## Calculated maximum atomic spin moments of crystals of three elements

Using GPAW 26.7.0 with LDA, we obtained the maximum atomic spin moments of 10 crystals of three elements, listed below. The geometries used here come from earlier relaxations with PBEsol. The mean atomic mass is set by the formula, not by the calculations.

| crystal | mean atomic mass (u) | max. spin moment of an atom (μB) |
|---|---|---|
| MnFeF4 (Cmmm) | 31 | 4.37 |
| CoRuSi2 (P2_1) | 54 | 0.00 |
| Zr2GaFe3 (P6_3/mmc) | 70 | 1.36 |
| Co4GeSn (P-6m2) | 71 | 0.26 |
| TaVCo4 (F-43m) | 78 | 0.00 |
| Co2NiRh3 (R32) | 81 | 1.68 |
| Co2AgPd (P2/m) | 83 | 1.76 |
| MnPtSb (half-Heusler) | 124 | 3.64 |
| Ta2CoRu (P4/mmm) | 130 | 0.88 |
| CeAuSb2 (P4/nmm) | 145 | 0.41 |

We find no clear connection between the mean atomic mass and the maximum atomic spin moment in this set.